# Elastic constant C12, maximum zone-centre phonon frequency without LO shift and elastic constant C44 of crystals that contain nickel

The table below lists the elastic constant C12, maximum zone-centre phonon frequency without LO shift and elastic constant C44 of 11 crystals that contain nickel. All values were calculated with LDA in VASP 6.6.1.

```
crystal   structure  C12 (GPa)  max. phonon at Γ, no LO shift (cm⁻¹)  C44 (GPa)
Fe2Ni        I4/mmm      62.18                                 307.6      109.6
Al3NiPd        P3m1     101.44                                 378.2       85.1
FeCoNiPt       P4mm     126.34                                 269.9      154.9
NiSi2      fluorite     143.77                                 334.0       78.4
Al6NiRu       P-6m2     167.61                                 415.8       54.8
TaAl2Ni       I-4m2     181.73                                 384.4       57.5
ZnNi      CsCl type     195.33                                 260.0      130.1
CoNiSiGe       P4mm     216.96                                 383.0      115.4
AlNi2W      Heusler     236.15                                 316.0      117.3
Fe3Co2Ni     P4/mmm     247.60                                 271.5      136.6
NbNiWMo       F-43m     255.43                                 230.3       95.7
```

In general, the elastic constant C44 tends to be lower where the maximum zone-centre phonon frequency without LO shift is higher. This is a tendency, not a strict rule. The trend does not hold everywhere. Compared with NbNiWMo, AlNi2W has a higher maximum zone-centre phonon frequency without LO shift (316.0 cm⁻¹ against 230.3 cm⁻¹), but its elastic constant C44 is higher (117.3 GPa against 95.7 GPa). Another exception is seen when CoNiSiGe is compared with NiSi2. Although the maximum zone-centre phonon frequency without LO shift of CoNiSiGe is higher (383.0 cm⁻¹ versus 334.0 cm⁻¹), the elastic constant C44 of CoNiSiGe is higher, with 115.4 GPa against 78.4 GPa. TaAl2Ni and CoNiSiGe have nearly the same maximum zone-centre phonon frequency without LO shift, 384.4 cm⁻¹ and 383.0 cm⁻¹, but clearly different values of elastic constant C44: 57.5 GPa for TaAl2Ni and 115.4 GPa for CoNiSiGe.